Crystals of two elements and their calculated net spin moments per atom

The table lists the net spin moments per atom of 8 crystals of two elements, calculated with r2SCAN in VASP. The calculations used structures previously relaxed with PBEsol. The mean atomic mass is not a result of the calculations but follows directly from the chemical formula.

| crystal | structure | net moment per atom (μB) | mean atomic mass (u) |
|---|---|---|---|
| FeRu | CsCl type | 0.000 | 78 |
| ZrV | CsCl type | 1.364 | 71 |
| VGe3 | Pm-3n | 0.488 | 67 |
| FeCo | Cmm2 | 2.275 | 57 |
| FeCo | R-3m | 2.241 | 57 |
| FeNi | Fd-3m | 1.797 | 57 |
| Mn2C | I4/mcm | 1.096 | 41 |
| MnS2 | Pa-3 | 0.334 | 40 |

The net spin moment per atom shows no systematic dependence on the mean atomic mass among these crystals. The 4 crystals that contain iron have a mean net spin moment per atom of 1.578 μB, the others one of 0.821 μB.